### The formation energy, mean nearest-neighbour distance and density of crystals of three elements

This table gives calculated values of the formation energy, mean nearest-neighbour distance and density for 9 crystals of three elements. The calculations were carried out with PW91 in GPAW. The mean atomic mass is derived from the composition given by the formula, not from any calculation.

```
crystal  structure  mean atomic mass (u)  formation energy (eV/atom)  mean nearest-neighbour distance (Å)  density (g/cm³)
TaNbC2      P4/mmm                  74.5                     -0.6620                                 2.24             11.0
NbAlRu2    Heusler                  80.5                     -0.6482                                 2.68              9.0
LaLuO3        P3m1                  72.4                     -3.4261                                 2.29              8.1
Ga2CdO4     spinel                  45.1                     -1.6740                                 2.06              6.3
AlInO3         R3c                  38.0                     -2.2580                                 1.95              6.0
AlGaSe3         Cm                  66.7                     -0.6442                                 2.47              4.8
Mg3ZnO4      Pm-3m                  25.3                     -2.4058                                 2.13              4.3
LiNbO3         R-3                  29.6                     -2.6370                                 1.94              4.3
ScAlN2        R-3m                  25.0                     -1.5288                                 2.13              4.2
```

The values of density span the interval between ScAlN2, at 4.2 g/cm³, and TaNbC2, at 11.0 g/cm³. As a rule, though not without exceptions, the crystals whose mean atomic mass is higher are also those whose density is higher. The comparison of NbAlRu2 with TaNbC2 runs against this pattern. Although NbAlRu2 has a higher mean atomic mass (80.5 u versus 74.5 u), its density of 9.0 g/cm³ is lower than that of TaNbC2 (11.0 g/cm³). Although its atoms are heavier, NbAlRu2 is the less dense of the two because they take up more room, with a volume per atom of 14.78 Å³ compared with 11.22 Å³ for TaNbC2.